We computed minimum direct gaps with G0W0@PBEsol in VASP for 6 crystals that contain antimony, and the table gives the results. The crystal structures had been relaxed beforehand, using LDA. The formula alone gives the mean atomic mass, so that column does not depend on the calculations. These calculations say nothing about whether every crystal here can actually be made. Some are known only on paper.

```
crystal	minimum direct gap (eV)	mean atomic mass (u)
ScPtSb (half-Heusler)	1.1	120.60
Ga3SbAsP (Imm2)	1.1	72.80
GaAlSb2 (P-4m2)	1.2	85.06
AlGa3SbP3 (Pmm2)	1.3	56.35
Al3Sb2As (Imm2)	1.7	66.56
Al3SbAsP (Imm2)	1.9	51.43
```

A mean minimum direct gap of 1.2 eV holds for the 3 crystals that contain gallium, while the rest average 1.6 eV. As a rule, crystals with a larger minimum direct gap here have a lower mean atomic mass, though not every pair follows it. The tendency does not hold for GaAlSb2 and Ga3SbAsP. The minimum direct gap is 1.2 eV for GaAlSb2 and 1.1 eV for Ga3SbAsP, while the mean atomic mass is 85.06 u and 72.80 u respectively, so the mean atomic mass of GaAlSb2 is higher.